We ran optB88-vdW calculations in SIESTA 5.4.2 on 9 single layers, and what you see in the table are the resulting net spin moment per atom and mean nearest-neighbour distance.

```
crystal    net moment per atom (μB)  mean nearest-neighbour distance (Å)
FeCoO4                         0.50                               1.8781
NiICl                          0.67                               2.5601
CrCoS2I2                       0.50                               2.4505
FeClO                          1.41                               2.0777
FeCl3                          1.25                               2.4111
CrCoS2Cl2                      0.51                               2.3168
TiCl3                          0.25                               2.4281
VBr3                           0.50                               2.5479
CrCoS2Br2                      0.50                               2.3719
```

For net spin moment per atom, the two ends are FeClO at 1.41 μB and TiCl3 at 0.25 μB. So here the net spin moment per atom doesn't follow the mean nearest-neighbour distance in any obvious way. Compare FeCl3 and TiCl3. Their mean nearest-neighbour distance is nearly the same, 2.4111 Å and 2.4281 Å, but their net spin moment per atom differs clearly, 1.25 μB against 0.25 μB. The 3 crystals that contain iron have a mean net spin moment per atom of 1.05 μB, and the rest have one of 0.49 μB.